Calculations with PBE in Quantum ESPRESSO gave the change in volume per atom and distance to the site's neighbours of 15 point defects in crystals that contain aluminium, which the table reports.

| crystal | crystal structure | defect | change in volume (%) | mean distance to neighbours (Å) |
|---|---|---|---|---|
| YSc4AlN6 | C2 | 16.7% C | 2.3 | 2.30 |
| Al4GeO8 | C2/m | 25% Zn | 3.7 | 1.93 |
| AlN | rock salt | O-doped, cell of 54 atoms | 1.2 | 2.11 |
| Ta2AlMoN2 | P4mm | S-doped, cell of 24 atoms | 3.9 | 2.43 |
| GaAlN2 | Pmc2_1 | Mg-doped, cell of 32 atoms | 1.5 | 2.06 |
| AlRh | CsCl type | 25% Mo | 5.0 | 2.64 |
| Al3Cu2 | R-3m | 25% Au | 5.6 | 2.83 |
| Nb2AlC | R-3m | P-doped, cell of 28 atoms | 3.0 | 2.35 |
| AlP | wurtzite | 25% S | -0.1 | 2.38 |
| Ti6Al16Ir7 | Fm-3m | Zr-doped, cell of 29 atoms | 0.8 | 3.09 |
| Al2Ga3InN6 | P3m1 | 16.7% C | 0.9 | 2.13 |
| VAl | P4/mmm | 25% Ga | -0.7 | 2.72 |
| AlIn7N8 | Pm | Y-doped, cell of 32 atoms | 0.9 | 2.23 |
| ScAlGa2N4 | P3m1 | Hf-doped, cell of 32 atoms | 0.6 | 2.05 |
| HfNbAlC | P-3m1 | B-doped, cell of 32 atoms | 0.6 | 2.24 |

Within this table, knowing the distance to the site's neighbours of a crystal does not indicate its change in volume per atom. The change in volume per atom ranges from -0.7 % for VAl with 25% Ga to 5.6 % for Al3Cu2 with 25% Au. A similar distance to the site's neighbours does not imply a similar change in volume per atom: P-doped Nb2AlC has 2.35 Å and 3.0 %, AlP with 25% S has 2.38 Å and -0.1 %.